# Results for crystals that contain platinum: shear modulus, mean nearest-neighbour distance and bulk modulus

For 12 crystals that contain platinum, we calculated shear modulus, mean nearest-neighbour distance and bulk modulus with PBE+D3(BJ) as implemented in GPAW, and the results are collected below. The mean atomic mass simply comes from the formula and is not an output of the calculations.

<table>
<tr><th>crystal</th><th>structure</th><th>shear modulus (GPa)</th><th>mean nearest-neighbour distance (Å)</th><th>mean atomic mass (u)</th><th>bulk modulus (GPa)</th></tr>
<tr><td>PtTeSe</td><td>P3m1</td><td>42.8</td><td>2.61</td><td>133.9</td><td>76.30</td></tr>
<tr><td>PtSn2S6</td><td>P-3m1</td><td>27.2</td><td>2.52</td><td>69.4</td><td>42.62</td></tr>
<tr><td>HfPtSe3S</td><td>Cm</td><td>21.6</td><td>2.51</td><td>107.1</td><td>43.60</td></tr>
<tr><td>HfPtSe2S2</td><td>Pm</td><td>25.0</td><td>2.48</td><td>99.3</td><td>41.79</td></tr>
<tr><td>PtAs2</td><td>Pa-3</td><td>89.8</td><td>2.45</td><td>115.0</td><td>151.10</td></tr>
<tr><td>PtSeS</td><td>P-3m1</td><td>46.0</td><td>2.45</td><td>102.0</td><td>65.31</td></tr>
<tr><td>ZrPtS4</td><td>P2/m</td><td>25.9</td><td>2.45</td><td>69.1</td><td>42.33</td></tr>
<tr><td>HfPtS4</td><td>P2/m</td><td>25.4</td><td>2.45</td><td>83.6</td><td>41.87</td></tr>
<tr><td>PtSnS4</td><td>P2/m</td><td>30.6</td><td>2.43</td><td>73.7</td><td>45.89</td></tr>
<tr><td>PtSnS4</td><td>C2/m</td><td>27.2</td><td>2.43</td><td>73.7</td><td>42.57</td></tr>
<tr><td>Pt2SnS6</td><td>P-31m</td><td>23.6</td><td>2.42</td><td>77.9</td><td>41.34</td></tr>
<tr><td>TiPtS4</td><td>P2/m</td><td>29.8</td><td>2.41</td><td>61.9</td><td>46.47</td></tr>
</table>

At one end of the shear modulus range we find PtAs2 with 89.8 GPa, and at the other end HfPtSe3S with 21.6 GPa. The shear modulus and the bulk modulus tend to go up together: where the shear modulus is higher, the bulk modulus is mostly higher as well. The tendency does not hold for ZrPtS4 and HfPtSe3S. The shear modulus is 25.9 GPa for ZrPtS4 and 21.6 GPa for HfPtSe3S, while the bulk modulus is 42.33 GPa and 43.60 GPa respectively, so the bulk modulus of ZrPtS4 is lower. Here the shear modulus decreases step by step as one element moves down its group: TiPtS4 29.8 GPa, ZrPtS4 25.9 GPa, HfPtS4 25.4 GPa.